### Computed values: maximum atomic spin moment and substitution energy of point defects in crystals that contain copper

In this example, the unnamed code and PBE were used to calculate the maximum atomic spin moment and substitution energy for 11 point defects in crystals that contain copper, and the results are collected in the table below.

```
crystal       crystal structure                                                               defect  max. spin moment of an atom (μB)  substitution energy (eV)
FeCu2GeS4                 I-42m                                           Al-doped, cell of 32 atoms                              3.09                    -1.773
Ba2YCu3O8                P4/mmm                                           Eu-doped, cell of 28 atoms                              6.13                    -1.444
CeCu2Ge2                 I4/mmm                                           Ga-doped, cell of 25 atoms                              0.58                     0.121
Al3Cu2PtIr2                Cmm2                                           Mn-doped, cell of 32 atoms                              3.31                     0.432
Zn2NiCu                    Pmmm  Fe-doped, −2.4% biaxial strain in the (010) plane, cell of 32 atoms                              2.24                     0.757
CuInS2                 P6_3/mmc                                           Ni-doped, cell of 32 atoms                              0.74                     1.047
Ba2NaCu2AgO4                P-1                                           Pb-doped, cell of 30 atoms                              0.07                     1.134
Cr4AlCuS8                 F-43m                                           Cd-doped, cell of 28 atoms                              2.67                     1.627
Be3CuO4                    Amm2                                           Cl-doped, cell of 32 atoms                              0.48                     1.808
AlGaCu2O4                 P-3m1                                           Hg-doped, cell of 32 atoms                              0.14                     1.863
Rb5CuSe3                  P-62m                                           Sb-doped, cell of 27 atoms                              0.16                     2.215
```

The highest substitution energy belongs to Sb-doped Rb5CuSe3, at 2.215 eV. At the other end sits Al-doped FeCu2GeS4, whose substitution energy of -1.773 eV is the lowest in the table. Next, compare maximum atomic spin moment and substitution energy. In this table, a larger maximum atomic spin moment usually goes along with a lower substitution energy. Looking closely, Cd-doped Cr4AlCuS8 and Ga-doped CeCu2Ge2 do not fit the pattern. The maximum atomic spin moment is 2.67 μB for Cd-doped Cr4AlCuS8 and 0.58 μB for Ga-doped CeCu2Ge2, while the substitution energy is 1.627 eV for Cd-doped Cr4AlCuS8 and 0.121 eV for Ga-doped CeCu2Ge2, so the substitution energy of Cd-doped Cr4AlCuS8 is higher. The defects are neutral, and their energies are for atoms exchanged with the pure elements.